### Computed values for crystals that contain copper: density and mean nearest-neighbour distance

The table covers 14 crystals that contain copper. Its columns give the density and mean nearest-neighbour distance, as calculated with EAM in LAMMPS 22 Jul 2025. The mean atomic mass depends only on the formula. The calculations do not affect it.

| crystal | density (g/cm³) | mean nearest-neighbour distance (Å) | mean atomic mass (u) |
|---|---|---|---|
| Al7Cu (Fm-3m) | 3.270 | 2.83 | 32 |
| AlCu3 (Fm-3m) | 6.834 | 2.58 | 54 |
| AlCoCu2 (P-3m1) | 7.014 | 2.54 | 53 |
| AlCu2Ag (Pm) | 7.409 | 2.69 | 65 |
| Fe2NiCu (P4/mmm) | 8.338 | 2.52 | 58 |
| Ni3Cu5 (Cm) | 8.812 | 2.51 | 62 |
| NiCu2Ag (P-3m1) | 9.125 | 2.56 | 73 |
| NiCu2Ag (P2/m) | 9.139 | 2.65 | 73 |
| CoCuAg2 (Heusler) | 9.685 | 2.66 | 85 |
| Cu8Pt (I4/mmm) | 11.119 | 2.52 | 78 |
| TaCo2Cu (P3m1) | 11.659 | 2.54 | 91 |
| Cu9Au2Pt (P-3m1) | 12.727 | 2.60 | 97 |
| AlCuAu2 (I-4m2) | 12.819 | 2.81 | 121 |
| Cu2AgPt (P4/mmm) | 13.067 | 2.62 | 108 |

The mean atomic mass does not follow the mean nearest-neighbour distance in any clear way here. The mean nearest-neighbour distance of Al7Cu is 2.83 Å. This is the largest value in the table. The mean nearest-neighbour distance of Ni3Cu5 is the smallest, at 2.51 Å.